The table below lists the Fermi velocities of 10 crystals of two elements, calculated with r2SCAN in the unnamed plane-wave code. The geometries are taken from an earlier relaxation carried out with PBE. Unlike the other columns, the mean atomic mass comes from the formula alone and not from the calculations.

```
crystal           mean atomic mass (u)  mean Fermi velocity (×10⁵ m/s)
FeO (NiAs type)                   35.9                            1.52
CuO (P4_2/mmc)                    39.8                            2.95
Fe3Si (Fm-3m)                     48.9                            4.19
FeNi (P4/mmm)                     57.3                            5.00
TiGe (P6_3/mmc)                   60.2                            3.56
NiPd (CsCl type)                  82.6                            4.23
Cu3Ir (R-3m)                      95.7                            4.76
Ni2Pt (I4/mmm)                   104.2                            3.38
CuPt (R-3m)                      129.3                            7.89
PtSn (NiAs type)                 156.9                           10.14
```

The highest Fermi velocity in the set belongs to PtSn (10.14 ×10⁵ m/s), and the lowest belongs to FeO (1.52 ×10⁵ m/s). The Fermi velocity and the mean atomic mass move largely in step, and a higher mean atomic mass is found mostly among the crystals whose Fermi velocity is higher. Among the crystals that break the pattern are FeNi and Ni2Pt, where a higher Fermi velocity for FeNi (5.00 ×10⁵ m/s against 3.38 ×10⁵ m/s) goes with a lower mean atomic mass (57.3 u against 104.2 u). Taking only the 3 crystals that contain platinum, the Fermi velocity averages 7.14 ×10⁵ m/s, whereas the others average 3.74 ×10⁵ m/s.